Crystals of three elements: calculated density, effective electron mass and volume per atom

Calculations with PBE in CP2K were carried out for 8 crystals of three elements, and the resulting density, effective electron mass and volume per atom are collected below.

```
crystal,density (g/cm³),electron mass (mₑ),volume per atom (Å³)
LuAgO2 (R-3m),8.1,0.5,16.1
TaSbO5 (Cc),7.4,0.6,12.3
ScGaO3 (R3c),4.9,0.5,11.0
YScO3 (R-3c),4.8,0.7,12.7
CsAgO (Cmcm),4.5,1.1,31.9
ScAgS2 (R3m),4.3,0.7,21.1
Si5GeN8 (Pm),3.5,0.5,11.0
HfSiO4 (C2),3.2,0.7,23.1
```

Crystals with a larger effective electron mass tend to have a larger volume per atom as well, though not without exceptions. An exception is seen for TaSbO5 and LuAgO2: TaSbO5 has the larger effective electron mass of the two (0.6 mₑ against 0.5 mₑ), yet its volume per atom is smaller (12.3 Å³ against 16.1 Å³). Among the 3 crystals that contain silver, the volume per atom averages 23.0 Å³, against 14.0 Å³ among the others.